**Survey of minimum optical phonon frequency, density, volume per atom and maximum zone-centre phonon frequency without LO shift in crystals of space group Fm-3m**

Each row gives the calculated minimum optical phonon frequency, density, volume per atom and maximum zone-centre phonon frequency without LO shift for one of 12 crystals of space group Fm-3m. The calculations used SevenNet-l3i5, run in SevenNet.

```
crystal     min. optical phonon at Γ (cm⁻¹)  density (g/cm³)  volume per atom (Å³)  max. phonon at Γ, no LO shift (cm⁻¹)
K3Sb                                   67.8             2.51                  39.5                                   117
Na2AgSbBr6                            -81.5             3.58                  35.0                                   171
Na2TaBr6                              -77.1             4.11                  31.7                                   211
Tl3RuF6                               -79.4             6.76                  20.3                                   467
La2TiMnS6                            -153.7             4.69                  20.3                                   484
HfNbF6                                 35.4             4.22                  18.9                                   561
Ba2ScSnO6                              82.1             5.96                  14.9                                   681
BaSrTa2O6                              68.6             8.23                  13.8                                   699
TaTlPb2O6                            -187.6             9.95                  15.0                                   802
BaSrHf2O6                            -107.7             7.75                  14.5                                   812
ZrHfZn2O6                            -284.9             5.95                  13.9                                   912
Cs2LiAlH6                            -239.1             3.35                  15.2                                  1300
```

Crystals with a larger volume per atom tend to have a lower density. Compare TaTlPb2O6 and ZrHfZn2O6. The volume per atom is larger for TaTlPb2O6 (15.0 Å³) than for ZrHfZn2O6 (13.9 Å³), while the density is higher for TaTlPb2O6 (9.95 g/cm³) than for ZrHfZn2O6 (5.95 g/cm³). Density is the mean atomic mass over the volume per atom. For TaTlPb2O6 the volume per atom is larger, but the mean atomic mass, 89.6 u, exceeds that of ZrHfZn2O6, 49.6 u, by enough to make TaTlPb2O6 the denser crystal. Likewise, the volume per atom of Tl3RuF6 is larger than that of Cs2LiAlH6 (20.3 Å³ against 15.2 Å³), but its density, at 6.76 g/cm³, is higher than that of Cs2LiAlH6 (3.35 g/cm³). The mean atomic mass of Tl3RuF6 is 82.8 u, that of Cs2LiAlH6 is 30.6 u. Since density is mean atomic mass over volume per atom, the heavier atoms make Tl3RuF6 denser than Cs2LiAlH6, despite its larger volume per atom. TaTlPb2O6 and Cs2LiAlH6 are close in volume per atom, at 15.0 Å³ and 15.2 Å³, yet well apart in density, at 9.95 g/cm³ and 3.35 g/cm³.

A negative value in the frequency column marks an imaginary mode. Such a mode means that this form of the structure is not stable.